I calculated the minimum direct gaps for 9 crystals that contain lead with LAK, using VASP, and put the results in the table below. Before these calculations, the structures had been relaxed with PBE, which is another method. The mean atomic mass is taken from the formula, not from any of the calculations.

| crystal | mean atomic mass (u) | minimum direct gap (eV) |
|---|---|---|
| Ba3Nb2PbO9 (P6_3/mmc) | 63.3 | 3.37 |
| ZrAl2PbO6 (R32) | 44.8 | 3.21 |
| TiSnPb2O6 (I4/m) | 67.7 | 2.87 |
| Cs2Pb2Br3Cl3 (P-4m2) | 102.6 | 2.62 |
| SrTi2PbO6 (P4/mmm) | 48.7 | 2.56 |
| CdPbSeS (R3m) | 107.7 | 1.95 |
| SnPb2TeS2 (I4mm) | 120.8 | 1.37 |
| Pb5Te3SeS (I4mm) | 153.0 | 0.91 |
| MgPbSeS (P4/mmm) | 85.6 | 0.88 |

- At the top end for minimum direct gap is Ba3Nb2PbO9 with 3.37 eV. At the bottom is MgPbSeS with 0.88 eV.
- Going up in minimum direct gap, the mean atomic mass mostly goes down: a larger minimum direct gap tends to come with a lower mean atomic mass.
- TiSnPb2O6 and SrTi2PbO6 go against it. The minimum direct gap of TiSnPb2O6 is larger than that of SrTi2PbO6 (2.87 eV and 2.56 eV), but the mean atomic mass of TiSnPb2O6 is higher: 67.7 u compared with 48.7 u.
- The mean minimum direct gap is 1.28 eV among the 4 crystals that contain sulfur and 2.93 eV among the remaining ones.